**Effective electron mass, Debye temperature and effective hole mass of crystals of space group I-4m2**

For 9 crystals of space group I-4m2, the table reports effective electron mass, Debye temperature and effective hole mass as obtained from calculations with LDA. These calculations were carried out in SIESTA 5.4.2.

| crystal | electron mass (mₑ) | elastic Debye temperature (K) | hole mass (mₑ) |
|---|---|---|---|
| ScNbSiGeO8 | 2.09 | 678 | 2.87 |
| YSc2InN4 | 0.26 | 675 | 0.33 |
| SiGeSn2O8 | 0.23 | 548 | 2.50 |
| AlIn2N3 | 0.11 | 459 | 0.25 |
| Al2CuAsS2 | 0.30 | 391 | 0.44 |
| Al2CuAsSe2 | 0.16 | 317 | 0.34 |
| Al2CuAsTe2 | 0.22 | 280 | 0.25 |
| Mg5TeSe4 | 0.18 | 240 | 0.69 |
| MgScS2I | 0.89 | 204 | 0.89 |

Within this table, the Debye temperature and the effective electron mass show no evident correlation. With 678 K and 675 K, the Debye temperatures of ScNbSiGeO8 and YSc2InN4 are close. Their effective electron masses of 2.09 mₑ and 0.26 mₑ are not. Of the crystals listed, ScNbSiGeO8 has the highest Debye temperature, at 678 K. The lowest Debye temperature belongs to MgScS2I, at 204 K. Moving one element down its group gives the series Al2CuAsS2 391 K, Al2CuAsSe2 317 K, Al2CuAsTe2 280 K. The Debye temperature goes down with each step.